The table covers 10 crystals of space group F-43m. Its columns give the density of states near the Fermi level, degree of spin polarisation near the Fermi level and Fermi velocity, computed with PBE in VASP. The structures were relaxed beforehand with PBEsol.

| crystal | DOS within 0.2 eV of the Fermi level (states/eV per atom) | degree of spin polarisation (%) | mean Fermi velocity (×10⁵ m/s) |
|---|---|---|---|
| CoNi2Ru | 1.5 | 6.29 | 1.729 |
| BeCoNiGe | 0.6 | 20.27 | 3.968 |
| CoCuAgMo | 1.0 | 60.19 | 1.933 |
| Mn2FePt | 1.1 | 32.38 | 1.962 |
| MnCoNi2 | 1.5 | 46.19 | 1.410 |
| CoNi2Mo | 1.1 | 23.90 | 1.874 |
| FePd2Pt | 0.8 | 19.65 | 2.995 |
| NbFeCoSi | 0.3 | 87.42 | 2.627 |
| FeCoNi2 | 1.1 | 68.02 | 2.293 |
| MnNiRhSn | 0.7 | 32.14 | 4.092 |

These crystals show no clear relation between degree of spin polarisation near the Fermi level and density of states near the Fermi level. Of all the crystals here, NbFeCoSi has the highest degree of spin polarisation near the Fermi level: 87.42 %. At the other end sits CoNi2Ru, with 6.29 %.

Calculations like these do not tell us whether every crystal here can be made. Some exist only on paper.